### Mean nearest-neighbour distance and Poisson's ratio of crystals that contain oxygen

This table covers 14 crystals that contain oxygen. It shows the mean nearest-neighbour distance and Poisson's ratio of each. The values were computed with MACE-MPA-0, using MACE 0.3.16.

| crystal | structure | mean nearest-neighbour distance (Å) | Poisson's ratio |
|---|---|---|---|
| In4AsPO10 | P1 | 1.839 | 0.2852 |
| Li2TaSbO6 | P4/m | 2.068 | 0.2281 |
| BaCaTi2O6 | Cmcm | 2.118 | 0.2679 |
| Cd4SiGeSn2O12 | R-3 | 1.969 | 0.3010 |
| BaSr5O6 | P-62m | 2.570 | 0.2733 |
| NaSr2BrO6 | Fm-3m | 2.050 | 0.2684 |
| La3TiAl2O9 | P4/mmm | 2.068 | 0.2669 |
| Ba2TaIrO6 | P4/mmm | 2.188 | 0.3026 |
| ZrSiO4 | I-4m2 | 1.846 | 0.3433 |
| Ge2SnO6 | C2 | 1.785 | 0.2357 |
| BaNaNbSnO6 | F-43m | 2.198 | 0.2543 |
| CsLiTa2O6 | R3m | 2.031 | 0.3734 |
| CdNiO2 | Fd-3m | 2.208 | 0.2993 |
| LaAl2SbO6 | P4/mmm | 2.050 | 0.2519 |

In this table, the mean nearest-neighbour distance and the Poisson's ratio show no clear relation. A similar mean nearest-neighbour distance does not mean a similar Poisson's ratio. CsLiTa2O6 and LaAl2SbO6 show this. Their mean nearest-neighbour distances are 2.031 Å and 2.050 Å, their Poisson's ratios 0.3734 and 0.2519. The Poisson's ratio ranges from 0.2281 to 0.3734. The low end is Li2TaSbO6. The high end is CsLiTa2O6.